# Calculated Debye temperature, minimum optical phonon frequency, longitudinal speed of sound and bulk modulus for crystals of three elements

Each row of the table is one of 16 crystals of three elements, and the columns give the Debye temperature, minimum optical phonon frequency, longitudinal speed of sound and bulk modulus. These numbers were not measured but calculated, with MACE-MPA-0 in MACE 0.3.16.

```
crystal       structure  elastic Debye temperature (K)  min. optical phonon at Γ (cm⁻¹)  longitudinal speed of sound (km/s)  bulk modulus (GPa)
CsKI2             P-3m1                         110.95                            42.76                                 2.2                9.65
TlAuP2              R3m                         133.67                            24.95                                 3.0               54.99
YAlAu      half-Heusler                         197.88                           124.34                                 3.6               64.07
Y4P2Se3           P-6m2                         209.04                           -28.90                                 4.1               55.10
RuWGe2          Heusler                         252.40                            64.15                                 4.8              221.40
GaInS3              R32                         265.57                            57.51                                 4.9               79.89
Cu4PbP10            R3m                         303.13                            34.83                                 5.0               81.26
Pt3IrSi4           I4mm                         317.08                            67.09                                 4.7              195.84
Ta3Nb3Al4          Amm2                         423.51                            77.96                                 6.1              203.64
Hf3CrN4            C2/m                         424.77                            94.95                                 5.3              215.72
YInO3               R3c                         429.89                           131.35                                 6.1              145.14
Ga2Ni6B           P-62m                         430.83                            88.09                                 5.6              171.30
ScTaO4           I4_1md                         526.22                            99.75                                 6.8              191.82
ZrVN2              R-3m                         581.59                            94.63                                 7.2              223.00
HfTa4C5            Immm                         587.50                            92.53                                 6.9              361.78
Ti2CO              R-3m                         737.20                           184.56                                 8.5              212.76
```

In this table, a higher longitudinal speed of sound mostly comes with a higher Debye temperature. We should read this as a tendency, since not every pair of crystals follows it. GaInS3 does not follow this pattern. Its longitudinal speed of sound of 4.9 km/s is higher than the 4.7 km/s of Pt3IrSi4, yet its Debye temperature, 265.57 K, is lower than that of Pt3IrSi4 (317.08 K). The 3 crystals that contain oxygen have a mean Debye temperature of 564.44 K, while the rest have a mean of 325.99 K.

Some frequencies in the table are listed as negative. This is the usual way to show an imaginary frequency, and it means the structure in this form is not stable.